# Crystals that contain yttrium: elastic constant C11, density and band gap

What follows is a table of elastic constant C11, density and band gap for 10 crystals that contain yttrium, computed with r2SCAN in the unnamed code.

<table>
<tr><th>crystal</th><th>C11 (GPa)</th><th>density (g/cm³)</th><th>band gap (eV)</th></tr>
<tr><td>YCd3 (Fm-3m)</td><td>83</td><td>7.809</td><td>0.0</td></tr>
<tr><td>YCd4BiO4 (P4/mmm)</td><td>125</td><td>7.348</td><td>0.0</td></tr>
<tr><td>YCd4PO4 (P4/mmm)</td><td>173</td><td>6.404</td><td>0.4</td></tr>
<tr><td>YIn (CsCl type)</td><td>71</td><td>6.394</td><td>0.0</td></tr>
<tr><td>La4Y2O9 (R3)</td><td>217</td><td>6.272</td><td>4.4</td></tr>
<tr><td>LaYAl2O6 (P4/mmm)</td><td>378</td><td>6.020</td><td>3.7</td></tr>
<tr><td>Y4Se3 (R-3m)</td><td>124</td><td>5.427</td><td>0.0</td></tr>
<tr><td>Y2Sc5AlN8 (P4/mmm)</td><td>366</td><td>4.706</td><td>0.5</td></tr>
<tr><td>YAlN2 (P-6m2)</td><td>201</td><td>4.274</td><td>0.8</td></tr>
<tr><td>Li3Y (Fm-3m)</td><td>15</td><td>1.926</td><td>0.0</td></tr>
</table>

For Li3Y the elastic constant C11 is 15 GPa, the lowest in the set, whereas LaYAl2O6 reaches 378 GPa, the highest. Mostly, the crystals with a higher elastic constant C11 also show a larger band gap. Against the tendency, LaYAl2O6 and La4Y2O9 stand the other way round in band gap: LaYAl2O6 has the higher elastic constant C11 (378 GPa vs. 217 GPa), but a band gap of 3.7 eV, which is smaller than 4.4 eV.